Calculated density, band gap and mean nearest-neighbour distance for crystals that contain selenium

This file holds density, band gap and mean nearest-neighbour distance for 8 crystals that contain selenium. The values come from r2SCAN calculations run in GPAW.

| crystal | structure | density (g/cm³) | band gap (eV) | mean nearest-neighbour distance (Å) |
|---|---|---|---|---|
| ZnBeSe2 | P3m1 | 4.8 | 2.9 | 2.2946 |
| Zn8Te3Se2S3 | Pm | 5.1 | 1.4 | 2.4261 |
| Cd4Hg2SeS5 | P3m1 | 5.8 | 0.4 | 2.5625 |
| MgSe2 | R-3m | 4.1 | 0.3 | 2.4944 |
| MgHg2Te2Se | P3m1 | 6.4 | 0.0 | 2.7184 |
| Hg6Te4SeS | C222 | 7.7 | 0.0 | 2.7322 |
| Ge2SeS | P4/mmm | 5.1 | 0.0 | 2.7511 |
| Ta2Se5 | Cmmm | 6.3 | 0.0 | 2.5006 |

Sorting by band gap roughly reverses the order by mean nearest-neighbour distance. Crystals with a larger band gap mostly have a smaller mean nearest-neighbour distance. Compare Cd4Hg2SeS5 and MgSe2. Cd4Hg2SeS5 has the larger band gap, 0.4 eV against 0.3 eV. But its mean nearest-neighbour distance is larger, 2.5625 Å against 2.4944 Å.